The density of states near the Fermi level and substitution energy of molybdenum-doped crystals from calculation

This table covers 9 molybdenum-doped crystals. For each of them it gives the density of states near the Fermi level and substitution energy. The values come from PBEsol calculations run in the unnamed code.

| crystal | crystal structure | defect | DOS within 0.4 eV of the Fermi level (states/eV per atom) | substitution energy (eV) |
|---|---|---|---|---|
| Ta4NbN5 | P-6m2 | Mo-doped, cell of 40 atoms | 0.1 | 1.511 |
| TaN | WC type | Mo-doped, cell of 36 atoms | 0.1 | 1.486 |
| ZrB2 | P6/mmm | Mo-doped, cell of 54 atoms | 0.2 | 2.393 |
| ScB2 | P6/mmm | Mo-doped, cell of 54 atoms | 0.3 | -0.051 |
| ThWB4 | Cmmm | Mo-doped, cell of 24 atoms | 0.3 | -0.225 |
| Hf2V2SiGe | P4mm | Mo-doped, cell of 24 atoms | 0.4 | 0.181 |
| RuO2 | P4_2/mnm | Mo-doped, cell of 24 atoms | 0.7 | -2.467 |
| TaCr2 | cubic Laves | Mo-doped, cell of 24 atoms | 1.1 | 0.432 |
| Rh | fcc | Mo-doped, cell of 27 atoms | 1.2 | -1.264 |

The table shows a tendency. A higher substitution energy usually comes with a lower density of states near the Fermi level. Mo-doped TaCr2 does not fit this pattern when set beside Mo-doped ThWB4. Its substitution energy is higher, 0.432 eV against -0.225 eV. Its density of states near the Fermi level is higher, 1.1 states/eV per atom against 0.3 states/eV per atom. The mean substitution energy is 1.143 eV for the 3 crystals that contain tantalum. For the rest it is -0.239 eV. The defect energies assume neutral defects. Atoms added or removed are exchanged with the pure elements.